Here we present elastic constant C13 and Grüneisen parameter for 12 crystals that contain phosphorus, all calculated with PET-OMAD-S in UPET 0.3.1.

| crystal | C13 (GPa) | Grüneisen parameter at 300 K |
|---|---|---|
| K3Cu3P2 (R-3m) | 21 | 1.8 |
| WP (I4_1md) | 188 | 1.6 |
| NbP (I4_1md) | 121 | 1.6 |
| LiBeP (P4/nmm) | 18 | 1.4 |
| K4ZnAsP (R3m) | 8 | 1.3 |
| Al6PN5 (P31m) | 89 | 0.9 |
| Ga2SbP (P3m1) | 29 | 0.7 |
| AlGa3P4 (P3m1) | 37 | 0.7 |
| InP (wurtzite) | 36 | 0.6 |
| Ga4SbAs2P (P-42m) | 45 | 0.6 |
| In4AsP3 (P-4m2) | 49 | 0.6 |
| Al3InP4 (R3m) | 44 | 0.5 |

We find no clear connection between the elastic constant C13 and the Grüneisen parameter in this set.